The table lists the density of states near the Fermi level, density and volume per atom of 8 crystals of the Cu3Au type, as calculated with LDA in Quantum ESPRESSO. No calculation is involved in the mean atomic mass, which is given by the formula of each crystal.

```
crystal  DOS within 0.2 eV of the Fermi level (states/eV per atom)  mean atomic mass (u)  density (g/cm³)  volume per atom (Å³)
TaIr3                                                          0.4                189.40           21.930                14.341
MnPt3                                                          0.9                160.04           18.805                14.133
ZrIr3                                                          0.7                166.97           18.546                14.950
CuAu3                                                          0.3                163.61           17.864                15.208
MnPd3                                                          1.1                 93.55           11.225                13.839
MnNi3                                                          1.2                 57.75            9.294                10.319
LaIn3                                                          0.5                120.84            7.961                25.205
ScGa3                                                          0.4                 63.53            6.581                16.030
```

Crystals with a higher density of states near the Fermi level tend to have a smaller volume per atom. The tendency is not followed by LaIn3 and CuAu3. Although the density of states near the Fermi level of LaIn3 is higher (0.5 states/eV per atom against 0.3 states/eV per atom), its volume per atom is larger than that of CuAu3 (25.205 Å³ against 15.208 Å³).